Point defects in crystals that contain aluminium compared by maximum shift of a host atom, maximum atomic spin moment and outward shift of the neighbours

We report maximum shift of a host atom, maximum atomic spin moment and outward shift of the neighbours of 11 point defects in crystals that contain aluminium, all computed with PBE using VASP 6.6.1.

| crystal | crystal structure | defect | max. shift of a host atom (Å) | max. spin moment of an atom (μB) | mean outward shift of neighbours (Å) |
|---|---|---|---|---|---|
| Al2GaInO6 | Cm | Al vacancy (6-fold site), cell of 29 atoms | 0.5 | 0.53 | 0.32 |
| AlInO3 | R3c | Al vacancy, cell of 39 atoms | 0.3 | 0.32 | 0.20 |
| AlGaInN3 | Cm | Ga vacancy (site 2 of 2), cell of 35 atoms | 0.3 | 0.43 | 0.22 |
| ScAlN2 | R3m | Sc vacancy, cell of 27 atoms | 0.3 | 0.51 | 0.12 |
| ScAlGa2N4 | P3m1 | Ga vacancy (site 1 of 2), cell of 31 atoms | 0.3 | 0.48 | 0.23 |
| AlGa4As4P | R3m | Ga vacancy (site 3 of 4), cell of 29 atoms | 0.3 | 0.12 | -0.24 |
| Al2SiO5 | P-1 | Al vacancy (site 3 of 4), cell of 31 atoms | 0.2 | 0.42 | 0.16 |
| Al2AsP | P-4m2 | Al-on-As antisite, cell of 32 atoms | 0.2 | 0.16 | 0.09 |
| AlP | zinc blende | P vacancy, cell of 53 atoms | 0.1 | 0.04 | -0.14 |
| YAl2GaN4 | P3m1 | N vacancy (next to 1 Al), cell of 31 atoms | 0.1 | 0.17 | -0.03 |
| AlN | rock salt | N vacancy, cell of 31 atoms | 0.0 | 0.03 | 0.00 |

The maximum atomic spin moment is largest for the Al vacancy in Al2GaInO6, at 0.53 μB, and smallest for the N vacancy in AlN, at 0.03 μB. Crystals with a larger maximum atomic spin moment mostly have a larger outward shift of the neighbours as well. Counter to this, the outward shift of the neighbours of the Sc vacancy in ScAlN2 (0.12 Å) is smaller than that of the Al vacancy in AlInO3 (0.20 Å), although the Sc vacancy in ScAlN2 has the larger maximum atomic spin moment (0.51 μB against 0.32 μB).